Each row holds one of 17 crystals that contain tantalum, with its formation energy and mean nearest-neighbour distance as calculated by PBEsol in VASP.

```
crystal             formation energy (eV/atom)  mean nearest-neighbour distance (Å)
Zr2TiTaSi8 (Amm2)                       −0.633                               2.5292
HfTa3C4 (C2/m)                          −0.788                               2.2253
TaAlN2O (C2/m)                          −1.492                               1.9115
Ta3Nb3As5P (Cm)                         −0.734                               2.5723
ZrTa4C5 (R-3m)                          −0.741                               2.2310
HfTiTaO6 (Imm2)                         −3.048                               2.1059
TaSiAs (P3_212)                         −0.322                               2.6370
Ca3Ta4SnO14 (R-3m)                      −2.928                               2.0550
TaNiGe (P6_3mc)                         −0.404                               2.4592
TaMo4 (R-3m)                             0.313                               2.6702
LaY5Ta2O14 (C2/m)                       −3.519                               2.0867
Ta3VSe10 (Cm)                           −0.272                               2.3938
TaMoCN (R3m)                            −0.560                               2.1273
BaNaTa2O6 (P4/mmm)                      −2.891                               2.1730
Hf4TaNb2VN8 (Fmm2)                      −1.608                               2.1813
TaAl10Cu (R-3)                          −0.052                               2.7183
Hf2TaSiC2 (P3m1)                        −0.854                               2.3110
```

- The mean nearest-neighbour distance and the formation energy tend to rise together: a larger mean nearest-neighbour distance usually comes with a higher formation energy.
- Hf2TaSiC2 breaks the pattern relative to TaMoCN. Its mean nearest-neighbour distance is larger (2.3110 Å against 2.1273 Å), while its formation energy is lower (−0.854 eV/atom against −0.560 eV/atom).
- The mean nearest-neighbour distance ranges from 1.9115 Å for TaAlN2O to 2.7183 Å for TaAl10Cu.
- Nearly equal mean nearest-neighbour distances (2.1059 Å for HfTiTaO6, 2.1273 Å for TaMoCN) go with clearly different formation energies (−3.048 eV/atom and −0.560 eV/atom).